### Crystals that contain selenium compared by density, effective hole mass and mean nearest-neighbour distance

The table below lists the density, effective hole mass and mean nearest-neighbour distance of 11 crystals that contain selenium, all calculated with r2SCAN+D3(BJ) in VASP.

<table>
<tr><th>crystal</th><th>structure</th><th>density (g/cm³)</th><th>hole mass (mₑ)</th><th>mean nearest-neighbour distance (Å)</th></tr>
<tr><td>Al8Se7S</td><td>Pm</td><td>3.398</td><td>0.52</td><td>2.42</td></tr>
<tr><td>ScAlSe3</td><td>P3m1</td><td>4.201</td><td>0.50</td><td>2.46</td></tr>
<tr><td>Al5In3Se8</td><td>Cm</td><td>4.350</td><td>0.41</td><td>2.46</td></tr>
<tr><td>Al5Ga2InTe3Se5</td><td>Pm</td><td>4.364</td><td>0.40</td><td>2.50</td></tr>
<tr><td>SiSnSe3S</td><td>P3m1</td><td>4.993</td><td>0.52</td><td>2.55</td></tr>
<tr><td>In2SeS</td><td>P6_3mc</td><td>5.042</td><td>0.30</td><td>2.58</td></tr>
<tr><td>In4Se3S</td><td>Pm</td><td>5.249</td><td>0.25</td><td>2.60</td></tr>
<tr><td>In8Se7S</td><td>R3m</td><td>5.319</td><td>0.23</td><td>2.62</td></tr>
<tr><td>ZrHf2SeS5</td><td>P3m1</td><td>5.559</td><td>0.33</td><td>2.56</td></tr>
<tr><td>BiSbSe3</td><td>R3m</td><td>6.733</td><td>0.24</td><td>2.86</td></tr>
<tr><td>WSeS</td><td>P6_3mc</td><td>8.513</td><td>0.71</td><td>2.45</td></tr>
</table>

In most cases, the crystal with the larger mean nearest-neighbour distance has the smaller effective hole mass. A counterexample is found in SiSnSe3S and Al5In3Se8: 2.55 Å against 2.46 Å in mean nearest-neighbour distance, so SiSnSe3S has the larger mean nearest-neighbour distance, but 0.52 mₑ against 0.41 mₑ in effective hole mass, so its effective hole mass is larger.